### Density and mean nearest-neighbour distance of crystals that contain gallium: calculated values

In the table, calculated values of the density and mean nearest-neighbour distance are given for 14 crystals that contain gallium. The calculations were performed with GPAW at the PW91 level. Unlike the other quantities, the mean atomic mass follows from the composition alone and was not obtained from the calculations. It should be kept in mind that the synthesis of all these crystals is not demonstrated by such calculations, and some are known only on paper.

\begin{tabular}{lrrr}
\hline
crystal & density (g/cm³) & mean nearest-neighbour distance (Å) & mean atomic mass (u) \\
\hline
MgGa2O4 (spinel) & 4.97 & 2.0021 & 32.54 \\
GaInAs2 (P-4m2) & 5.23 & 2.5535 & 83.60 \\
AlGaSbP (R3m) & 4.12 & 2.4743 & 62.36 \\
AlGaSbAs (Pmm2) & 4.56 & 2.5561 & 73.35 \\
AlGaSbAs (R3m) & 4.57 & 2.5444 & 73.35 \\
GaInAsP (Pmm2) & 4.82 & 2.4895 & 72.61 \\
YGaO3 (R-3c) & 6.00 & 2.0429 & 41.33 \\
TaGa (P4/mmm) & 12.42 & 2.8471 & 125.34 \\
AlGaAsP (I2\_12\_12\_1) & 3.77 & 2.4144 & 50.65 \\
GaSb (wurtzite) & 5.33 & 2.6836 & 95.74 \\
GaIn3BiAs3 (Amm2) & 5.79 & 2.6690 & 105.99 \\
GaAs (wurtzite) & 5.02 & 2.4916 & 72.32 \\
SrZn2Ga2 (P4/nmm) & 5.69 & 2.7437 & 71.57 \\
LaYGa2O6 (R32) & 6.48 & 2.0656 & 46.33 \\
\hline
\end{tabular}

Where the mean atomic mass is higher, the mean nearest-neighbour distance is mostly larger too. A departure from this tendency is seen for GaInAs2 and SrZn2Ga2. Although the mean atomic mass of GaInAs2 (83.60 u) is higher than that of SrZn2Ga2 (71.57 u), its mean nearest-neighbour distance is smaller, at 2.5535 Å against 2.7437 Å. The mean nearest-neighbour distance ranges from 2.0021 Å for MgGa2O4 to 2.8471 Å for TaGa.